## Crystals of space group R-3m: calculated mean nearest-neighbour distance and Debye temperature

Calculated values of the mean nearest-neighbour distance and Debye temperature for 7 crystals of space group R-3m are summarized below. The calculations used PET-OMAD-S as implemented in UPET.

\begin{tabular}{lrr}
\hline
crystal & mean nearest-neighbour distance (Å) & elastic Debye temperature (K) \\
\hline
K4CdBi2 & 3.242 & 112.0 \\
K5Br2Cl3 & 3.162 & 201.2 \\
CsYS2 & 2.915 & 271.6 \\
Al3Cu & 2.636 & 342.0 \\
YHfN2 & 2.291 & 554.0 \\
TaNb2B6 & 1.997 & 726.9 \\
NbMo2B6 & 1.959 & 767.3 \\
\hline
\end{tabular}

The ranking by mean nearest-neighbour distance is the exact reverse of the ranking by Debye temperature. The highest Debye temperature in the table belongs to NbMo2B6 (767.3 K), and the lowest to K4CdBi2 (112.0 K).